## Computed band gaps for crystals that contain oxygen

The band gaps in this table rest on calculations with G0W0@PBEsol in VASP and cover 10 crystals that contain oxygen. The geometries rest on a prior relaxation with PBE, a different method from the one used for the values. The mean atomic mass listed here derives from the formula and needs no calculation.

```
crystal,structure,band gap (eV),mean atomic mass (u)
HfTiPb2O6,Fm-3m,2.678,73.7
Mg2TiGeO6,R3,5.407,26.5
TiSnO4,Pnc2,4.221,38.4
Ba2ZrTiO6,P4/mmm,3.710,51.0
TiSiSn2O8,C2/m,3.526,36.8
YNbO4,P-4m2,2.956,41.0
ZrHf2O6,Immm,5.051,60.5
ZrHfO4,P-4m2,5.949,55.6
WO3,ReO3 type,1.138,58.0
Cu2O,Pn-3m,1.274,47.7
```

No clear pattern connects the mean atomic masses in this table with the band gaps. No crystal here exceeds ZrHfO4 in band gap (5.949 eV), and none falls below WO3 (1.138 eV). The mean band gap is 4.903 eV for the 3 crystals that contain zirconium and 3.029 eV for all other entries.